## Elastic constant C13, Young's modulus, elastic constant C33 and elastic constant C12 of crystals of space group R-3m

We ran vdW-DF-cx calculations in SIESTA 5.4.2 on 11 crystals of space group R-3m, and what you see in the table are the resulting elastic constant C13, Young's modulus, elastic constant C33 and elastic constant C12.

```
crystal  C13 (GPa)  Young's modulus (GPa)  C33 (GPa)  C12 (GPa)
SnTe2        35.24                  25.59       78.0       39.4
ScCuSe2      43.37                  30.51      198.8       26.5
HgPbTe2      41.68                  40.35       64.3       40.4
SnSe2        15.55                  42.01       24.1       25.9
CaZnTe2      33.51                  55.82       86.1       41.4
Sb2Se3       21.60                  59.62       37.1       22.3
Sb2S3        23.18                  66.52       42.4       27.3
Pb2SeS       42.55                  76.97       78.1       27.3
MgZnSe2      40.38                  93.55      132.0       49.0
MgCdSe2      45.77                  97.07      112.2       39.9
ScInN2       98.86                 275.84      347.3      106.7
```

Among these crystals, ScInN2 has the highest elastic constant C13, 98.86 GPa, while SnSe2 has the lowest, 15.55 GPa. A crystal with a higher elastic constant C33 here usually also has a higher elastic constant C13, though it isn't a strict rule. Against the trend, CaZnTe2 has a higher elastic constant C33 than HgPbTe2, 86.1 GPa against 64.3 GPa, and an elastic constant C13 that is lower, 33.51 GPa against 41.68 GPa.